**Calculated mean nearest-neighbour distance and density of crystals that contain silver**

Calculations with MACE-MPA-0 in MACE gave the mean nearest-neighbour distance and density listed here for 14 crystals that contain silver. The mean atomic mass was not a calculated result but followed from the formula.

```
crystal              mean nearest-neighbour distance (Å)  mean atomic mass (u)  density (g/cm³)
GaCd2AgO4 (I-42m)                                 2.0299                  58.3             6.22
AgHgAsS3 (Cc)                                     2.3779                  79.9             5.60
Ag10P2S8I3Cl (Cm)                                 2.3954                  75.6             5.07
GaInAg2Se4 (Ama2)                                 2.5299                  89.5             5.36
CuAg (P2_1/m)                                     2.6194                  85.7             9.41
NiCuAgSn (Pm)                                     2.6989                  87.2             9.29
LiFeAgTe2 (C2/m)                                  2.7468                  85.2             5.34
Cu2AgSn (Heusler)                                 2.7543                  88.4             9.13
NaAg4Cl5 (C2/m)                                   2.8142                  63.2             4.67
TiAg (I4_1/amd)                                   2.8959                  77.9             7.41
AgAu5 (C2/m)                                      2.9347                 182.1            16.77
Ag2AuSn (Heusler)                                 2.9402                 132.9            11.28
LaAgSb2 (P4/nmm)                                  3.0669                 122.6             7.50
La5AgPb3 (P6_3/mcm)                               3.3189                 158.2             8.04
```

Of all entries, the mean nearest-neighbour distance was largest for La5AgPb3 (3.3189 Å) and smallest for GaCd2AgO4 (2.0299 Å). Crystals with a larger mean nearest-neighbour distance mostly had a higher mean atomic mass as well. TiAg and GaInAg2Se4 went against this. TiAg had the larger mean nearest-neighbour distance, 2.8959 Å against 2.5299 Å, but its mean atomic mass, 77.9 u, was lower than the 89.5 u of GaInAg2Se4.